### Calculated effective electron mass and effective hole mass for crystals of four elements

Listed here are 13 crystals of four elements and their effective electron mass and effective hole mass, each value calculated by SIESTA with PBE. Before these runs, each structure was relaxed with PBEsol.

| crystal | structure | electron mass (mₑ) | hole mass (mₑ) |
|---|---|---|---|
| TaNbAl2O8 | Cm | 1.41 | 2.815 |
| Mg2ZnCd4Se7 | R3m | 0.11 | 0.351 |
| Zn2CdHgS4 | Cm | 0.13 | 0.361 |
| Y2ScGaN4 | R3m | 0.29 | 0.594 |
| YAl2GaN4 | Pm | 0.26 | 2.215 |
| YSc2In2N5 | P1 | 0.47 | 0.841 |
| Al4GaIn3O12 | R3 | 0.30 | 2.784 |
| AlGa7As6P2 | Cm | 0.07 | 0.139 |
| LaYSc2O6 | P4/mmm | 0.61 | 0.714 |
| YScAl4N6 | Pm | 0.33 | 0.435 |
| GaIn2BN4 | Pm | 0.15 | 0.295 |
| SrZrGa2O6 | R32 | 0.73 | 2.198 |
| Si3Ge2SnN8 | Pm | 0.37 | 1.284 |

The effective electron mass of TaNbAl2O8, 1.41 mₑ, is the largest in the table. That of AlGa7As6P2, 0.07 mₑ, is the smallest. On the whole, effective electron mass follows effective hole mass: the larger the effective hole mass, the larger the effective electron mass, with exceptions. YAl2GaN4 and LaYSc2O6 go against this: YAl2GaN4 has the larger effective hole mass (2.215 mₑ against 0.714 mₑ) but the smaller effective electron mass (0.26 mₑ against 0.61 mₑ). TaNbAl2O8 and Al4GaIn3O12 differ little in effective hole mass, 2.815 mₑ against 2.784 mₑ, yet clearly in effective electron mass, 1.41 mₑ against 0.30 mₑ.